# Fermi velocity and density of states near the Fermi level results for crystals that contain carbon

This record gives calculated Fermi velocity and density of states near the Fermi level for 12 crystals that contain carbon. The calculations were run in GPAW with MS2. Structural relaxation had been done separately, with PBEsol. No calculation was needed for the mean atomic mass, which followed from the formula.

\begin{tabular}{lrrrr}
\hline
crystal & structure & mean Fermi velocity (×10⁵ m/s) & mean atomic mass (u) & DOS within 0.2 eV of the Fermi level (states/eV per atom) \\
\hline
Ta2AlC & R-3m & 4.15 & 100.22 & 0.64 \\
WMoC & P3m1 & 6.61 & 97.27 & 0.46 \\
ZrVC2 & P4/mmm & 4.24 & 41.55 & 0.45 \\
NbSiC2 & R3m & 3.39 & 36.25 & 0.44 \\
GeSn2C & Cm & 6.30 & 80.52 & 0.44 \\
TiVC2 & P4/mmm & 4.68 & 30.71 & 0.40 \\
WSiC2 & R3m & 3.44 & 58.99 & 0.39 \\
TaSiC2 & R3m & 3.69 & 58.26 & 0.38 \\
MoSiC2 & R3m & 3.19 & 37.01 & 0.37 \\
TaC & rock salt & 9.84 & 96.48 & 0.31 \\
Si2GeC & P3m1 & 5.18 & 35.20 & 0.21 \\
Si3C & R3m & 7.90 & 24.07 & 0.20 \\
\hline
\end{tabular}

The upper end of the Fermi velocity range was 9.84 ×10⁵ m/s, for TaC. The lower end was 3.19 ×10⁵ m/s, for MoSiC2. No clear relation between the density of states near the Fermi level and the Fermi velocity was found in this table.